Calculations with PBEsol in VASP provide the birefringence, Young's modulus and static permittivity of 9 crystals of space group R-3m that contain sulfur, which are given in the table below.

```
crystal,"birefringence, extraordinary less ordinary index",Young's modulus (GPa),static relative permittivity
NaLuS2,-0.3445,84.8,13.3
LiYS2,-0.2195,81.2,17.5
NaYS2,-0.3119,78.4,13.2
CsLuS2,-0.1521,74.1,13.0
RbYS2,-0.2475,71.6,12.0
RbLaS2,-0.2731,58.3,12.6
CsLaS2,-0.1900,55.8,13.1
YAgS2,-0.1837,49.9,26.9
K4SeS,-0.0011,24.0,6.2
```

NaLuS2 shows the highest Young's modulus in the table (84.8 GPa), while the lowest belongs to K4SeS (24.0 GPa). A tendency can be seen in the table: a higher birefringence mostly comes with a lower Young's modulus. Not every pair follows this pattern. For LiYS2 the birefringence is -0.2195 and for RbLaS2 it is -0.2731, so LiYS2 has the higher birefringence, yet the Young's modulus of LiYS2, 81.2 GPa, is higher than the 58.3 GPa of RbLaS2.